# Calculated minimum optical phonon frequency, elastic constant C11 and Debye temperature for crystals that contain palladium

The table holds calculated minimum optical phonon frequency, elastic constant C11 and Debye temperature. It covers 16 crystals that contain palladium. The calculations used EAM in LAMMPS 22 Jul 2025.

\begin{tabular}{lrrrr}
\hline
crystal & structure & min. optical phonon at Γ (cm⁻¹) & C11 (GPa) & elastic Debye temperature (K) \\
\hline
Ni5Pd & P-3m1 & 29 & 269.69 & 376.40 \\
CoNi2Pd & R3m & 75 & 259.57 & 362.24 \\
FeCoPd & P3m1 & 87 & 263.90 & 335.92 \\
Fe2CoPd & R3m & 73 & 240.10 & 330.83 \\
FeNi3Pd2 & P4mm & 85 & 220.63 & 326.57 \\
Fe2CoPd & I4/mmm & 144 & 182.99 & 325.73 \\
Fe4Pd3 & R-3m & 42 & 248.12 & 320.17 \\
Fe3Pd4Pt & P4/mmm & 84 & 286.29 & 316.28 \\
NiPd & P3m1 & 49 & 238.45 & 313.48 \\
Co3PdPt2 & P3m1 & 50 & 320.24 & 306.82 \\
CoPdPt & I4mm & 109 & 352.23 & 305.85 \\
Fe2NiPd & P3m1 & 65 & 200.92 & 305.76 \\
FePd & NiAs type & 57 & 250.25 & 303.74 \\
NiPd & NiAs type & 57 & 224.62 & 289.08 \\
Ni2PdPt & I-4m2 & 140 & 233.50 & 283.25 \\
Ag2Pd7 & P-31m & 68 & 245.11 & 260.69 \\
\hline
\end{tabular}

Fe2CoPd (I4/mmm) has the highest minimum optical phonon frequency in the table, 144 cm⁻¹. Ni5Pd has the lowest minimum optical phonon frequency, 29 cm⁻¹. The elastic constant C11 does not predict the minimum optical phonon frequency here. No clear tendency is visible.